Computed band gaps on the k-point mesh for crystals that contain oxygen

For 12 crystals that contain oxygen, we calculate the band gaps on the k-point mesh with r2SCAN, running the calculations in VASP 6.6.1, and collect the results in the table below. The structures come from an earlier relaxation with PBE+U. Zero stands for any gap under 0.1 eV. Unlike the other columns, the mean atomic mass needs no calculation beyond the formula itself.

| crystal | gap on the k-point mesh (eV) | mean atomic mass (u) |
|---|---|---|
| NaVRhO4 (Pnma) | 0.00 | 34.41 |
| MgFeCo4O8 (I-4m2) | 0.00 | 31.71 |
| MgMn8O13 (R-3) | 0.00 | 30.54 |
| Sr2Tl2FeO6 (I4/mmm) | 0.00 | 66.89 |
| Cr7SbO12 (Cm) | 0.29 | 33.89 |
| Cs2Rb2Fe3O5 (P-1) | 0.31 | 57.02 |
| NaCrAgO3 (Fddd) | 0.38 | 38.48 |
| SrNd3Ni2O8 (Amm2) | 0.56 | 54.69 |
| Ba2CrOsO6 (Fm-3m) | 0.80 | 61.29 |
| MnAl2Fe2O7 (Cc) | 1.23 | 27.72 |
| Ca2NbFeO6 (P2_1/m) | 1.24 | 32.49 |
| La3NdCr4O12 (Pm) | 2.33 | 48.05 |

This set of crystals reveals no clear connection between the mean atomic mass and the band gap on the k-point mesh.